## Table of band gap and ionisation energy for films with (100) faces

Below are 8 films with (100) faces. For each, the table gives band gap and ionisation energy as calculated with PBE+rVV10L in VASP. Before these calculations, all structures had been relaxed with PBEsol.

| crystal | crystal structure | film | band gap (eV) | ionisation energy (eV) |
|---|---|---|---|---|
| AlGaInAs3(100) | Imm2 | 8.2 Å | 0.93 | 4.999 |
| LiInO2(100) | I4_1/amd | 4.3 Å | 1.85 | 5.503 |
| Ga3SbAs2(100) | Imm2 | 8.3 Å | 0.81 | 4.801 |
| AlGa2SbAs2(100) | Imm2 | 8.3 Å | 0.69 | 4.773 |
| Ca2SnO4(100) | Pbam | 8.6 Å | 1.57 | 5.630 |
| KMg3Tl2Bi3(100) | – | 7 Å, Tl at the surface | 0.24 | 4.423 |
| SiGe3Sn2(100) | Imm2 | 8.3 Å, H-capped | 0.44 | 4.405 |
| KMgBi(100) | – | 7 Å, K at the surface | 0.33 | 3.641 |

Band gap ranges from 0.24 eV for KMg3Tl2Bi3(100) to 1.85 eV for LiInO2(100). Band gap and ionisation energy tend to rise together. Where the band gap is larger, the ionisation energy is mostly higher. An example that breaks the trend is LiInO2(100), whose band gap of 1.85 eV is larger than the 1.57 eV of Ca2SnO4(100), but whose ionisation energy of 5.503 eV is lower than the 5.630 eV of Ca2SnO4(100).